Using VASP with HSE06, I calculated the band gaps of 7 crystals that contain nitrogen, and these are the values. I used structures that had been relaxed beforehand with PBEsol. The mean atomic mass is taken from the formula and is not an output of the calculations.

| crystal | mean atomic mass (u) | band gap (eV) |
|---|---|---|
| Hf2VN3 (P2_1/m) | 75 | 0.000 |
| Pt3N (P6_322) | 150 | 0.000 |
| Sc2AlN3 (Immm) | 26 | 1.545 |
| ScAl3N4 (P-43m) | 23 | 4.492 |
| GePbN2O (Cm) | 65 | 1.668 |
| YScAlN3 (Amm2) | 34 | 1.493 |
| GaN (rock salt) | 42 | 1.888 |

For the 3 crystals that contain scandium, the band gap averages 2.510 eV, while the others average 0.889 eV. As a tendency, the crystals whose band gap is larger have a lower mean atomic mass.

This does not hold for GePbN2O and YScAlN3. With 1.668 eV against 1.493 eV, GePbN2O has the larger band gap, yet its mean atomic mass is higher: 65 u against 34 u. GaN and Sc2AlN3 are a further exception: GaN has the larger band gap (1.888 eV against 1.545 eV), yet its mean atomic mass is higher than that of Sc2AlN3 (42 u against 26 u).